Band gaps of crystals of space group C2/c from calculation

For 6 crystals of space group C2/c I calculated the band gaps with PBE, running the calculations in GPAW. The results are in the table that follows. Before these calculations, I relaxed the crystal structures with r2SCAN. I did not calculate the mean atomic mass. It comes directly from the chemical formula.

| crystal | band gap (eV) | mean atomic mass (u) |
|---|---|---|
| LiNbSe3 | 0.0 | 67.35 |
| MgZnSi2O6 | 4.1 | 24.18 |
| CaC2 | 2.0 | 21.37 |
| TaAsO5 | 3.4 | 47.98 |
| Cd2P3I | 1.1 | 74.11 |
| Ta3NbN4 | 0.0 | 86.47 |

On the whole, the mean atomic mass is lower where the band gap is larger, though not in every case. The tendency does not hold for MgZnSi2O6 and CaC2. The band gap of MgZnSi2O6 is 4.1 eV and that of CaC2 is 2.0 eV, but the mean atomic mass of MgZnSi2O6, 24.18 u, is higher than the 21.37 u of CaC2.